Below are the net spin moment per atom, density of states near the Fermi level and work function of 6 films that contain iron. They come from PBEsol calculations in GPAW 26.7.0.

| crystal | crystal structure | film | net moment per atom (μB) | DOS within 0.2 eV of the Fermi level (states/eV per atom) | work function (eV) |
|---|---|---|---|---|---|
| Fe2Ni(0001) | CdI2 type | 12.1 Å | 2.014 | 1.2 | 4.105 |
| FeSe(10-10) | – | 10 Å, Se at the surface | 0.989 | 1.1 | 4.955 |
| FeCoPt2(110) | – | 8 Å, Co at the surface | 1.429 | 1.1 | 5.074 |
| Fe2B(101) | I4/mcm | 4.8 Å | 1.359 | 0.8 | 4.459 |
| MnFeCo2B4(010) | – | 8 Å, Mn at the surface | 0.468 | 0.7 | 4.657 |
| NbZn2Fe(110) | P4/mmm | 3.9 Å | 0.557 | 0.6 | 4.221 |

For net spin moment per atom, Fe2Ni(0001) stands at the top with 2.014 μB. MnFeCo2B4(010) stands at the bottom with 0.468 μB. The density of states near the Fermi level largely follows the net spin moment per atom. Crystals with a larger net spin moment per atom mostly show a higher density of states near the Fermi level. Compare Fe2B(101) with FeSe(10-10). The net spin moment per atom of Fe2B(101) is larger, at 1.359 μB against 0.989 μB. But its density of states near the Fermi level is lower, at 0.8 states/eV per atom against 1.1 states/eV per atom.